**Computed formation energy, density and mean nearest-neighbour distance for crystals that contain niobium**

We calculated the formation energy, density and mean nearest-neighbour distance of 11 crystals that contain niobium using PBEsol as implemented in VASP 6.6.1. The table below collects the values.

| crystal | formation energy (eV/atom) | density (g/cm³) | mean nearest-neighbour distance (Å) |
|---|---|---|---|
| NbW3 (Ama2) | 0.091 | 16.43 | 2.600 |
| HfTa2NbN4 (P-6m2) | -1.452 | 13.45 | 2.195 |
| Ta3Nb2Ru5 (P4/mmm) | -0.246 | 13.20 | 2.700 |
| Hf2TiNb2N5 (Immm) | -1.668 | 10.34 | 2.173 |
| Nb6AlAu (Pm-3) | -0.165 | 9.47 | 2.648 |
| NbBiO4 (Pmn2_1) | -2.049 | 7.30 | 2.044 |
| Nb3V3Si2 (R32) | -0.421 | 7.01 | 2.500 |
| TiNbCr2C2 (P4mm) | -0.522 | 6.77 | 1.996 |
| NbSe2 (I4_1/amd) | -0.647 | 6.62 | 2.538 |
| NbSiP (P4/nmm) | -0.781 | 5.67 | 2.534 |
| ZrTi2NbSi8 (Pmm2) | -0.643 | 4.75 | 2.515 |

No crystal in the table exceeded the formation energy of NbW3, which came to 0.091 eV/atom, and none fell below the -2.049 eV/atom of NbBiO4. Crystals with a larger mean nearest-neighbour distance mostly had a higher formation energy as well. The tendency did not hold for HfTa2NbN4 and TiNbCr2C2. Although HfTa2NbN4 had the larger mean nearest-neighbour distance, 2.195 Å against 1.996 Å, its formation energy was lower (-1.452 eV/atom against -0.522 eV/atom). The calculations left open whether all of these crystals could be made. A few existed only as predictions on paper.